Minimum direct gaps of crystals of space group C2/m that contain oxygen

Below are 10 crystals of space group C2/m that contain oxygen with their minimum direct gaps. We computed them with r2SCAN, using VASP 6.6.1. The relaxed structures come from PBE. Unlike the other columns, the mean atomic mass follows directly from the formula.

| crystal | minimum direct gap (eV) | mean atomic mass (u) |
|---|---|---|
| Y4PClO4 | 1.1 | 49 |
| Lu4HfSe4O4 | 1.3 | 97 |
| In2Ge2O7 | 2.4 | 44 |
| SiGe3O8 | 2.5 | 31 |
| HfGe3O8 | 2.2 | 44 |
| CdSnO3 | 1.1 | 56 |
| Ba2SnPbO6 | 0.6 | 70 |
| LaScO3 | 4.3 | 46 |
| Lu4TiSe4O4 | 0.4 | 87 |
| Lu4ZrSe4O4 | 1.0 | 90 |

Crystals with a higher mean atomic mass mostly have a smaller minimum direct gap. Compare Lu4HfSe4O4 and Ba2SnPbO6. Lu4HfSe4O4 has a higher mean atomic mass (97 u, against 70 u for Ba2SnPbO6), but a larger minimum direct gap (1.3 eV, against 0.6 eV).

Down the group, the minimum direct gap rises at each step: Lu4TiSe4O4 0.4 eV, Lu4ZrSe4O4 1.0 eV, Lu4HfSe4O4 1.3 eV. The largest minimum direct gap is found for LaScO3 (4.3 eV), the smallest minimum direct gap for Lu4TiSe4O4 (0.4 eV). For the 3 crystals that contain selenium, the minimum direct gap averages 0.9 eV. The remaining crystals average 2.0 eV.